## Calculated density and volume per atom for crystals of four elements

For 19 crystals of four elements, the density and volume per atom below were calculated with PET-MAD-S 1.6 in UPET. Mean atomic masses are taken from the formula and were not calculated.

\begin{tabular}{lrrr}
\hline
crystal & density (g/cm³) & mean atomic mass (u) & volume per atom (Å³) \\
\hline
Al3B5P4N4 (Cm) & 2.7 & 19.68 & 11.9 \\
HfTiV4H8 (I-4) & 6.8 & 31.30 & 7.7 \\
AlGaTeO6 (P-42\_1m) & 5.9 & 35.59 & 10.0 \\
Al2GaInN4 (P-4m2) & 5.2 & 36.82 & 11.8 \\
SiGeSnN4 (Pm) & 5.1 & 39.35 & 12.9 \\
ZrTiMoSi6 (P2) & 5.1 & 44.84 & 14.5 \\
Y2GaInO6 (R3) & 6.0 & 45.83 & 12.8 \\
ScIn2Cu3O6 (C2/m) & 5.8 & 46.77 & 13.4 \\
ZrWGe4O8 (P2/m) & 5.7 & 49.54 & 14.4 \\
CsSrBrCl2 (P4/mmm) & 3.2 & 74.27 & 38.4 \\
BaCaCd2Si2 (Pmm2) & 4.7 & 76.40 & 27.3 \\
ZnAu2SnS4 (I-42m) & 6.5 & 88.28 & 22.4 \\
ZnCu2SiTe4 (I-42m) & 5.7 & 91.37 & 26.7 \\
Ge2SnTe2S (Cm) & 5.5 & 91.87 & 27.6 \\
Ta2W3C2N3 (Amm2) & 15.4 & 97.95 & 10.6 \\
WSnTe2S2 (Imm2) & 6.1 & 103.64 & 28.1 \\
NaLuRhSb (P-43m) & 8.4 & 105.66 & 20.8 \\
Bi4SeS3I4 (Pm) & 6.3 & 126.56 & 33.2 \\
Cd2CuAuPb2 (F222) & 11.2 & 149.96 & 22.3 \\
\hline
\end{tabular}

The volume per atom is largest for CsSrBrCl2 (38.4 Å³) and smallest for HfTiV4H8 (7.7 Å³). Where the mean atomic mass is higher, the volume per atom is mostly larger as well.

One exception: Ta2W3C2N3 has a higher mean atomic mass than ZrTiMoSi6 (97.95 u against 44.84 u), while its volume per atom is smaller (10.6 Å³ against 14.5 Å³). Mean volume per atom: 27.8 Å³ for the 4 crystals that contain sulfur, 17.0 Å³ for the rest.